Using CP2K with rev-vdW-DF2, we computed the band gap, volume per atom and lattice parameter c of 7 crystals of space group P4_2/mnm. The table gives the values.

```
crystal  band gap (eV)  volume per atom (Å³)  c (Å)
ZnSe              1.12                 24.72  4.081
SnO2              0.38                 12.73  3.280
HfO2              3.96                 12.33  3.211
NbO2              0.00                 12.00  2.934
TaO2              0.00                 11.69  2.873
RuO2              0.00                 10.63  3.135
TiO2              1.76                 10.51  2.963
```

The largest volume per atom in the table was found for ZnSe, at 24.72 Å³. The smallest volume per atom was that of TiO2, at 10.51 Å³. There was a general trend in the table for the lattice parameter c to be larger when the volume per atom was larger. The trend did not hold for NbO2 and RuO2: NbO2 had the larger volume per atom (12.00 Å³, against 10.63 Å³ for RuO2), but its lattice parameter c, 2.934 Å, was smaller than that of RuO2, 3.135 Å.